Calculated gap between filled and empty levels and maximum atomic spin moment: carbon-doped crystals

Each row is one of 9 carbon-doped crystals, with its gap between filled and empty levels and maximum atomic spin moment as calculated with PBE in VASP. One thing to keep in mind is that the structures were relaxed beforehand with a different method, PBEsol.

```
crystal   crystal structure                                                               defect  gap between filled and empty levels (eV)  max. spin moment of an atom (μB)
Y2ScAlN4                R3m                                            C-doped, cell of 32 atoms                                      0.00                             0.259
AlN                wurtzite  C-doped, +2.4% biaxial strain in the (0001) plane, cell of 48 atoms                                      0.49                             0.276
BN                        –                                     C-doped, sheet, cell of 32 atoms                                      0.66                             0.284
Si2GeN4                  Cc                                            C-doped, cell of 28 atoms                                      0.86                             0.340
Si3N4                P6_3/m                                            C-doped, cell of 28 atoms                                      0.53                             0.352
Si3Ge3N8                 Pm                                            C-doped, cell of 28 atoms                                      0.66                             0.353
Si5GeN8                  Pm                                            C-doped, cell of 28 atoms                                      0.40                             0.354
Ge3N4                  P31c                                            C-doped, cell of 28 atoms                                      0.73                             0.388
HfO2               P4_2/mnm                                            C-doped, cell of 24 atoms                                      0.00                             0.713
```

Knowing the gap between filled and empty levels of one of these crystals wouldn't let us guess its maximum atomic spin moment with any confidence. Here's one grouping: 4 crystals that contain germanium, with a mean gap between filled and empty levels of 0.66 eV, and the others, with a mean of 0.34 eV.